Longitudinal speed of sound and volume per atom for a set of crystals of space group Pm that contain oxygen

The table below lists the longitudinal speed of sound and volume per atom of 10 crystals of space group Pm that contain oxygen, as calculated with SevenNet-l3i5 in SevenNet. The mean atomic mass is not a result of the calculations but follows directly from the chemical formula.

| crystal | mean atomic mass (u) | longitudinal speed of sound (km/s) | volume per atom (Å³) |
|---|---|---|---|
| In2Ag2S3O | 70 | 3.2 | 20.936 |
| LaLu2YO6 | 67 | 4.9 | 14.064 |
| LaLuY2O6 | 59 | 5.2 | 14.334 |
| Ba3SrZr4O12 | 53 | 6.5 | 15.145 |
| HfGeSn2O8 | 51 | 5.7 | 13.440 |
| ZnGa2In2CuO8 | 45 | 5.8 | 12.104 |
| SiGeSn2O8 | 39 | 7.6 | 10.651 |
| Al3BiO6 | 39 | 5.0 | 14.718 |
| AlGa2InO6 | 38 | 6.2 | 11.483 |
| Mg2Sc2AlGaO8 | 26 | 8.0 | 11.329 |

If the crystals are compared pairwise, the one with the higher longitudinal speed of sound mostly has the lower mean atomic mass. An exception to this is found in Ba3SrZr4O12 and Al3BiO6. The longitudinal speed of sound of Ba3SrZr4O12 is higher (6.5 km/s against 5.0 km/s), yet its mean atomic mass is higher, at 53 u compared with 39 u. Of the crystals listed, Mg2Sc2AlGaO8 has the highest longitudinal speed of sound (8.0 km/s), while In2Ag2S3O has the lowest longitudinal speed of sound (3.2 km/s).